Computed mean nearest-neighbour distance, lattice parameter c and lattice parameter b in crystals of space group Cmmm that contain fluorine

We calculated the mean nearest-neighbour distance, lattice parameter c and lattice parameter b of 8 crystals of space group Cmmm that contain fluorine with CHGNet 0.3.0 in the chgnet package and give the results in the table.

\begin{tabular}{lrrr}
\hline
crystal & mean nearest-neighbour distance (Å) & c (Å) & b (Å) \\
\hline
CuAsF4 & 2.11 & 3.393 & 7.2872 \\
CoPdF4 & 2.05 & 3.322 & 6.8748 \\
MnCuF4 & 2.05 & 3.303 & 6.6934 \\
MgHgF4 & 2.07 & 3.253 & 7.3863 \\
CoNiF4 & 2.03 & 3.168 & 6.6899 \\
CrCuF4 & 2.00 & 3.164 & 7.1944 \\
MgCoF4 & 2.02 & 3.139 & 6.7341 \\
SiPbN2F2 & 1.91 & 2.970 & 7.7713 \\
\hline
\end{tabular}

In most cases a crystal whose mean nearest-neighbour distance is larger than another's also has a lattice parameter c that is larger. This does not hold for MgHgF4 against CoPdF4. With 2.07 Å its mean nearest-neighbour distance is larger than the 2.05 Å of CoPdF4, but its lattice parameter c is smaller: 3.253 Å compared with 3.322 Å. The lattice parameter c ranges from 2.970 Å for SiPbN2F2 up to 3.393 Å for CuAsF4. Averaged over the 3 crystals that contain copper, the lattice parameter c is 3.287 Å. Over the rest it is 3.170 Å.